# Table of maximum atomic spin moment and degree of spin polarisation near the Fermi level for crystals of four elements

Calculated maximum atomic spin moment and degree of spin polarisation near the Fermi level for 10 crystals of four elements. Method: r2SCAN. Code: the unnamed code. Structures were relaxed beforehand with a different method, PBE. Mean atomic mass here is a formula value, not an output of the runs.

| crystal | structure | max. spin moment of an atom (μB) | mean atomic mass (u) | degree of spin polarisation (%) |
|---|---|---|---|---|
| Mn3Pd3AsP2 | P-62m | 4.02 | 69.0 | 52 |
| Mn3Ni3AsP2 | P-62m | 3.45 | 53.1 | 6 |
| Mn3Co3AsP2 | P-62m | 3.33 | 53.2 | 39 |
| Mn6GaAuC2 | P4/mmm | 3.01 | 62.0 | 23 |
| RbYCr2O6 | P4/mmm | 1.72 | 37.4 | 100 |
| Sr2ZrRuO6 | I4/m | 1.15 | 46.4 | 100 |
| Ca2TiRuO6 | I4/m | 1.13 | 32.5 | 100 |
| Ca2TiRuO6 | Fm-3m | 1.13 | 32.5 | 100 |
| Cu2GeSnO6 | R3 | 0.71 | 41.4 | 100 |
| La2ScTiO6 | I4/m | 0.51 | 46.7 | 93 |

Average degree of spin polarisation near the Fermi level: 99 % over the 6 crystals that contain oxygen, 30 % over all others. Where the degree of spin polarisation near the Fermi level is higher, the mean atomic mass is mostly lower. Mn3Pd3AsP2 is an exception with respect to Mn3Ni3AsP2. Its degree of spin polarisation near the Fermi level is higher (52 % against 6 %), but its mean atomic mass is higher (69.0 u against 53.1 u).